Crystals of two elements, Young's modulus and Debye temperature

Below are the Young's modulus and Debye temperature for 19 crystals of two elements. I computed every value with EAM in LAMMPS 22 Jul 2025.

```
crystal  structure  Young's modulus (GPa)  elastic Debye temperature (K)
CoCu3         Pmmm                 145.47                         366.61
TaFe     CsCl type                 134.13                         259.34
Ni3Pd         Cmmm                 164.34                         367.37
CoAg          Fdd2                 116.22                         289.75
Fe7Co         C2/m                 204.07                         458.37
Fe3Co         Immm                 197.89                         447.75
AgPt          R-3m                 151.11                         247.78
Fe4Pd         R-3m                 188.98                         408.04
CoW7          C2/m                 348.78                         366.16
Ni3Pd5        Cmm2                 129.89                         294.34
Ni2Pd         Immm                 136.91                         326.21
CuAg          Pmmn                  78.19                         235.19
Co3Ag        P-6m2                 138.80                         337.56
TiMo6         C2/m                 280.24                         450.72
Ti3Ag5        Amm2                  89.10                         259.17
Ti2Mo5        C2/m                 249.02                         443.31
CoCu          Amm2                 160.83                         388.52
FeCo     CsCl type                 182.97                         424.53
Ag3W5         C2/m                 233.31                         311.26
```

As a rough rule, a higher Debye temperature comes with a higher Young's modulus in these crystals. Compare CoCu and Ag3W5. The Debye temperature of CoCu is higher (388.52 K against 311.26 K), and still its Young's modulus is lower (160.83 GPa against 233.31 GPa). Ni3Pd and CoW7 have nearly the same Debye temperature (367.37 K and 366.16 K), but clearly different Young's moduli (164.34 GPa and 348.78 GPa).